Here we look at 11 crystals of three elements. Their volume per atom, minimum direct gap and density were calculated with r2SCAN, using VASP 6.6.1, and are given in the table.

| crystal | structure | volume per atom (Å³) | minimum direct gap (eV) | density (g/cm³) |
|---|---|---|---|---|
| ZrSi3O8 | C2/m | 8.9 | 3.630 | 4.7 |
| Y2Zr2O7 | Fd-3m | 13.1 | 3.404 | 5.4 |
| Cs3PdF5 | P4/mbm | 22.9 | 2.711 | 4.8 |
| MgSnO3 | R3m | 13.3 | 2.597 | 4.8 |
| K4PbO4 | P-1 | 20.9 | 2.225 | 3.8 |
| ZrSO | half-Heusler | 15.9 | 1.924 | 4.8 |
| CdPbSe2 | P3m1 | 33.7 | 1.904 | 5.9 |
| Cd3PbTe4 | P-43m | 38.4 | 1.665 | 5.7 |
| KInTe2 | I4/mcm | 35.2 | 1.565 | 4.8 |
| ZnRh2O4 | spinel | 11.1 | 1.362 | 7.2 |
| K2Sn2O3 | R-3m | 21.3 | 1.348 | 4.1 |

In this table we could not see any clear relation between the density and the minimum direct gap. We split the table into the 3 crystals that contain potassium and the others. The mean density is 4.2 g/cm³ for the first group and 5.4 g/cm³ for the second. The density ranges from 3.8 g/cm³ for K4PbO4 up to 7.2 g/cm³ for ZnRh2O4.